Listed here are 13 crystals that contain selenium together with their density, effective hole mass and maximum zone-centre phonon frequency without LO shift, which were computed with vdW-DF-C09 using SIESTA 5.4.2.

```
crystal,structure,density (g/cm³),hole mass (mₑ),"max. phonon at Γ, no LO shift (cm⁻¹)"
In2SeS,P-6m2,5.1,0.144,280.7
Zn3TeSe2,I-4m2,5.3,0.205,222.2
MgPb2TeSe2,P-3m1,7.2,0.211,234.6
Zn2TeSe,P3m1,5.5,0.238,234.8
Ga2Cu2SeS3,C2,4.7,0.297,347.2
MgZn2SeS2,P3m1,3.8,0.377,366.5
NaGaSe2,R-3m,4.8,0.498,237.0
AlGaSe5,I-4,4.8,0.519,368.4
Li2Se,antifluorite,2.8,0.597,370.3
AlPSe4,I-4,4.1,0.690,408.7
Mg3TeSe2,I-4m2,3.4,0.764,312.2
WSe2,P6_3/mmc,9.3,0.843,300.4
Cs2HgSe,Heusler,6.3,0.917,99.7
```

In general, a higher density goes along with a lower maximum zone-centre phonon frequency without LO shift in this set. This is not without exceptions. WSe2, whose density of 9.3 g/cm³ is higher than that of Zn3TeSe2 (5.3 g/cm³), has a maximum zone-centre phonon frequency without LO shift of 300.4 cm⁻¹, which is higher than the 222.2 cm⁻¹ of Zn3TeSe2. The maximum zone-centre phonon frequency without LO shift is highest for AlPSe4, at 408.7 cm⁻¹, and lowest for Cs2HgSe, at 99.7 cm⁻¹.